## Elemental crystals: calculated mean nearest-neighbour distance, shear modulus and elastic constant C11

For 6 elemental crystals, the mean nearest-neighbour distance, shear modulus and elastic constant C11 were calculated with rVV10 using the unnamed plane-wave code, and the results are collected in the table below.

| crystal | mean nearest-neighbour distance (Å) | shear modulus (GPa) | C11 (GPa) |
|---|---|---|---|
| Y (fcc) | 3.571 | 23.4 | 60.32 |
| Sc (fcc) | 3.251 | 23.6 | 72.58 |
| C (diamond) | 1.552 | 511.2 | 1040.00 |
| C (R-3m) | 1.426 | 113.0 | 1037.03 |
| Ac (fcc) | 4.019 | 14.1 | 37.31 |
| La (fcc) | 3.749 | 15.1 | 40.13 |

Sorting by elastic constant C11 reproduces the order by shear modulus exactly. In terms of elastic constant C11, the extremes are C (diamond) (1040.00 GPa) and Ac (37.31 GPa).